### Calculated density of states near the Fermi level, Drude plasma energy and density of crystals of space group P-3m1

Values of density of states near the Fermi level, Drude plasma energy and density are given for 9 crystals of space group P-3m1. All were calculated with r2SCAN in the unnamed code.

```
crystal   DOS within 0.2 eV of the Fermi level (states/eV per atom)  Drude plasma energy (eV)  density (g/cm³)
KTiS2                                                         0.730                     2.929             3.03
Al3Cu2                                                        0.214                     6.188             4.75
AlCo2Si2                                                      0.284                     4.544             5.55
Zr2VC3                                                        0.383                     3.813             6.42
TiAl2Ru3                                                      0.555                     4.634             8.22
CuPdSn2                                                       0.316                     7.404             8.75
CuAuSn2                                                       0.307                     7.893            10.02
Hf2NbCN2                                                      0.304                     6.476            11.69
Ta2W                                                          0.924                     6.816            17.55
```

The Drude plasma energy is highest for CuAuSn2 (7.893 eV) and lowest for KTiS2 (2.929 eV). Where the density is higher, the Drude plasma energy is mostly higher as well.

Against the trend, Zr2VC3, although its density (6.42 g/cm³) is higher than that of Al3Cu2 (4.75 g/cm³), has a Drude plasma energy of 3.813 eV, which is lower than the 6.188 eV of Al3Cu2. The comparison of Hf2NbCN2 with CuPdSn2 is also not in line with the tendency: Hf2NbCN2 has the higher density of the two (11.69 g/cm³ for Hf2NbCN2, 8.75 g/cm³ for CuPdSn2), and nevertheless its Drude plasma energy is lower (6.476 eV for Hf2NbCN2, 7.404 eV for CuPdSn2). The 3 crystals that contain copper have a mean Drude plasma energy of 7.162 eV, the remaining ones a mean of 4.869 eV.